Comparing distance to the site's neighbours and change in volume per atom among point defects in crystals that contain tellurium

The following table gives calculated values for the distance to the site's neighbours and change in volume per atom of 12 point defects in crystals that contain tellurium. The calculations were carried out in VASP with PBEsol.

| crystal | crystal structure | defect | mean distance to neighbours (Å) | change in volume (%) |
|---|---|---|---|---|
| Zn2TeS | R3m | 12.5% Ga | 2.58 | 2.2 |
| Zn3Te2S | P3m1 | 25% Sb | 2.62 | 2.6 |
| LaBiTe2O | P4/nmm | Se-doped, cell of 30 atoms | 2.66 | -1.2 |
| Cd3Hg2Te3Se2 | R3m | Ag-doped, cell of 30 atoms | 2.70 | -1.1 |
| HgZnTe2 | P-4m2 | 6.25% Bi | 2.72 | 0.1 |
| Hg5TeS4 | I-4m2 | Bi-doped, cell of 50 atoms | 2.81 | 0.2 |
| Cd3TeSe2 | P3m1 | 25% Sb | 2.81 | 2.5 |
| PdTe2 | Pa-3 | Cl-doped, cell of 24 atoms | 2.82 | -0.7 |
| MgAg2SnTe4 | I-42m | In-doped, cell of 40 atoms | 2.84 | 0.7 |
| ZrGeTe | P4/nmm | 6.25% Hf | 2.92 | -0.1 |
| Pb5Te4Se | R-3m | 20% Al | 2.92 | -6.6 |
| SnPbTeSe | R3m | 14.3% Bi | 3.06 | 0.8 |

In this table, change in volume per atom and distance to the site's neighbours show no clear relation to each other. Of the crystals in the table, SnPbTeSe with 14.3% Bi has the largest distance to the site's neighbours, 3.06 Å, and Zn2TeS with 12.5% Ga has the smallest, 2.58 Å.